# Calculated band gap on the k-point mesh and lattice parameter a of crystals of space group Imma

The table lists the band gap on the k-point mesh and lattice parameter a of 11 crystals of space group Imma, calculated with PBE+U in VASP. Zero stands for any gap under 0.1 eV.

| crystal | gap on the k-point mesh (eV) | a (Å) |
|---|---|---|
| VAlAg2O4 | 0.5 | 6.11 |
| Dy2MnSbO7 | 0.4 | 7.12 |
| MgTl2FeF7 | 2.8 | 7.74 |
| K2MnZnF7 | 1.2 | 7.72 |
| SmEu2Al | 0.0 | 7.05 |
| RbZnCoF6 | 1.4 | 7.24 |
| CsNiHgF6 | 1.9 | 7.71 |
| RbMgMnF6 | 2.0 | 7.21 |
| RbCdNiF6 | 1.9 | 7.37 |
| ZnTl2FeF7 | 2.9 | 7.79 |
| Li2MnAlF7 | 4.3 | 7.39 |

The lattice parameter a ranges from 6.11 Å for VAlAg2O4 to 7.79 Å for ZnTl2FeF7. As a rule, the lattice parameter a is larger for the crystals whose band gap on the k-point mesh is larger.

RbMgMnF6 departs from the tendency relative to K2MnZnF7: a larger band gap on the k-point mesh (2.0 eV against 1.2 eV) with a smaller lattice parameter a (7.21 Å against 7.72 Å). The comparison of Li2MnAlF7 with MgTl2FeF7 gives another exception. The values of band gap on the k-point mesh are 4.3 eV for Li2MnAlF7 and 2.8 eV for MgTl2FeF7, and those of lattice parameter a are 7.39 Å and 7.74 Å. The band gap on the k-point mesh of Li2MnAlF7 is thus larger, while its lattice parameter a is smaller. The 8 crystals that contain fluorine have a mean lattice parameter a of 7.52 Å. The others average 6.76 Å.